### Calculated substitution energy, change in volume per atom and distance to the site's neighbours of antimony-doped crystals

This table gives calculated substitution energy, change in volume per atom and distance to the site's neighbours for 11 antimony-doped crystals. The calculations used SevenNet-0+D3(BJ) and were run in SevenNet.

```
crystal      crystal structure                                                                 defect  substitution energy (eV)  change in volume (%)  mean distance to neighbours (Å)
WTeSe                   P6_3mc                                             Sb-doped, cell of 24 atoms                      1.06                   0.8                           2.7142
SiSn               zinc blende                                             Sb-doped, cell of 32 atoms                      0.20                   0.1                           2.5995
MoTeSe                   P-6m2                                             Sb-doped, cell of 24 atoms                      0.91                   1.4                           2.7020
WMoSe2S2                  P3m1                                             Sb-doped, cell of 24 atoms                      1.02                   2.0                           2.7086
MgCd5TeSe5                  Cm                                             Sb-doped, cell of 36 atoms                      1.31                   0.9                           2.7901
SnS2                 CdI2 type                                             Sb-doped, cell of 27 atoms                      0.78                   0.0                           2.5748
TiSn2Se3S3                P3m1                                             Sb-doped, cell of 36 atoms                      0.66                   0.0                           2.6492
SnSiO4                    Cmmm                                             Sb-doped, cell of 24 atoms                      4.11                   6.0                           2.0652
Si3Ge3N8                  Imm2                                             Sb-doped, cell of 28 atoms                      2.43                   2.8                           2.0860
GaIn3Te2Se2               P3m1                                             Sb-doped, cell of 32 atoms                      0.77                   1.3                           2.6641
ZrSe2                CdI2 type  Sb-doped, +0.75% biaxial strain in the (0001) plane, cell of 27 atoms                      1.88                   2.2                           2.9126
```

Crystals that contain silicon (3 of them) average 3.0 % in change in volume per atom, against 1.1 % for the remainder. On the whole, the substitution energy and the change in volume per atom rise together, though not in every case. Sb-doped WTeSe and Sb-doped MoTeSe are an exception. Sb-doped WTeSe has a higher substitution energy than Sb-doped MoTeSe (1.06 eV and 0.91 eV), but a smaller change in volume per atom (0.8 % and 1.4 %). Each defect is neutral, and any atom that is added or removed comes from or goes to the pure element.